Calculations with PBEsol in Quantum ESPRESSO 7.5 were performed for 9 chlorine-doped crystals that contain fluorine, and the resulting gap between filled and empty levels, distance to the site's neighbours and change in volume per atom are collected in the table below.

```
crystal    crystal structure                      defect  gap between filled and empty levels (eV)  mean distance to neighbours (Å)  change in volume (%)
KBe2BO3F2                R32  Cl-doped, cell of 36 atoms                                       5.7                           2.0372                  5.03
PbF2                fluorite  Cl-doped, cell of 24 atoms                                       4.0                           2.7374                  4.65
Al2GaF9                 Cmmm  Cl-doped, cell of 24 atoms                                       4.3                           2.1825                  4.47
LiF                 wurtzite  Cl-doped, cell of 36 atoms                                       6.5                           2.2540                  4.26
RbF                rock salt  Cl-doped, cell of 32 atoms                                       5.4                           3.0303                  3.93
Rb2SiF6                Fm-3m  Cl-doped, cell of 36 atoms                                       6.1                           2.2550                  3.41
K9Te3H2F               P-3m1  Cl-doped, cell of 30 atoms                                       0.6                           3.5873                  3.01
BaBrF                 P4/nmm  Cl-doped, cell of 24 atoms                                       4.8                           3.3506                 -0.88
PbBrF                 P4/nmm  Cl-doped, cell of 24 atoms                                       2.6                           3.3687                 -0.92
```

Of the crystals listed, Cl-doped LiF has the largest gap between filled and empty levels, at 6.5 eV, and Cl-doped K9Te3H2F the smallest, at 0.6 eV. A larger gap between filled and empty levels tends to go with a smaller distance to the site's neighbours in this table. Cl-doped LiF and Cl-doped KBe2BO3F2 run against this tendency. Although Cl-doped LiF has the larger gap between filled and empty levels (6.5 eV, compared with 5.7 eV for Cl-doped KBe2BO3F2), its distance to the site's neighbours of 2.2540 Å is larger than the 2.0372 Å of Cl-doped KBe2BO3F2.